### Values of surface energy and mean nearest-neighbour distance across films with (110) faces

This table holds the surface energy and mean nearest-neighbour distance for 7 films with (110) faces. None of it is measured: the numbers were computed with PBE, using VASP 6.6.1.

| crystal | crystal structure | film | surface energy (J/m²) | mean nearest-neighbour distance (Å) |
|---|---|---|---|---|
| TiC(110) | rock salt | 12.3 Å | 3.60 | 2.11 |
| AlN(110) | zinc blende | 7.8 Å | 2.24 | 1.85 |
| FeN(110) | zinc blende | 6.0 Å | 1.37 | 1.78 |
| MnO(110) | rock salt | 7.9 Å | 1.08 | 2.13 |
| AlNi2Sb(110) | Pmm2 | 4.8 Å | 0.60 | 2.46 |
| GaP(110) | zinc blende | 3.9 Å | 0.57 | 2.31 |
| Na2Te(110) | antifluorite | 12.9 Å | 0.27 | 3.12 |

The mean nearest-neighbour distance ranges from 1.78 Å for FeN(110) up to 3.12 Å for Na2Te(110). There is a rough trend in the table: a higher surface energy mostly comes with a smaller mean nearest-neighbour distance. For TiC(110) and FeN(110) the rule breaks down. The surface energy is 3.60 J/m² for TiC(110) and 1.37 J/m² for FeN(110), while the mean nearest-neighbour distance is 2.11 Å for TiC(110) and 1.78 Å for FeN(110), so the mean nearest-neighbour distance of TiC(110) is larger.